For 9 crystals of space group P-6m2, the table gives the mean nearest-neighbour distance and transverse speed of sound that UPET yields at the PET-OMat-S+D3(BJ) level.

```
crystal     mean nearest-neighbour distance (Å)  transverse speed of sound (km/s)
Sc5GaN6                                   2.115                              4.17
LaScO3                                    2.221                              2.93
SrScGeH                                   2.432                              2.65
LaLuO3                                    2.287                              2.33
CsZnP                                     2.817                              2.15
CsZnAs                                    2.908                              1.96
CsZnSb                                    3.083                              1.89
La2Se2S                                   2.887                              1.56
Cs2V2I3Br3                                2.956                              1.19
```

The transverse speed of sound ranges from 1.19 km/s for Cs2V2I3Br3 to 4.17 km/s for Sc5GaN6. Where the mean nearest-neighbour distance is larger, the transverse speed of sound is usually lower. SrScGeH and LaLuO3 run against this tendency: SrScGeH has the larger mean nearest-neighbour distance of the two (2.432 Å against 2.287 Å), yet its transverse speed of sound, 2.65 km/s, is higher than that of LaLuO3, 2.33 km/s.